# Table of maximum shift of a host atom, gap between filled and empty levels and outward shift of the neighbours for point defects in crystals that contain lanthanum

Calculations with PBEsol in Quantum ESPRESSO gave the maximum shift of a host atom, gap between filled and empty levels and outward shift of the neighbours of the 6 point defects in crystals that contain lanthanum shown below.

| crystal | crystal structure | defect | max. shift of a host atom (Å) | gap between filled and empty levels (eV) | mean outward shift of neighbours (Å) |
|---|---|---|---|---|---|
| LaGaO3 | R-3c | La-on-Ga antisite, cell of 30 atoms | 0.685 | 3.73 | 0.2 |
| La4Se3O4 | Amm2 | Se vacancy (5-fold site), cell of 32 atoms | 1.317 | 1.11 | -1.2 |
| LaYP2O8 | I-4m2 | P vacancy (site 1 of 2), cell of 35 atoms | 1.546 | 0.74 | -0.3 |
| LaCuSO | P4/nmm | La vacancy, cell of 31 atoms | 0.204 | 0.00 | 0.2 |
| LaY3N4 | Cmmm | La vacancy, cell of 31 atoms | 0.179 | 0.00 | 0.2 |
| SrLaGaO4 | I4mm | Sr-on-La antisite, cell of 35 atoms | 0.153 | 0.00 | 0.1 |

Where the gap between filled and empty levels is larger, the maximum shift of a host atom is mostly larger too. An exception is the La-on-Ga antisite in LaGaO3. With a larger gap between filled and empty levels than the P vacancy in LaYP2O8 (3.73 eV and 0.74 eV), it has the smaller maximum shift of a host atom (0.685 Å and 1.546 Å).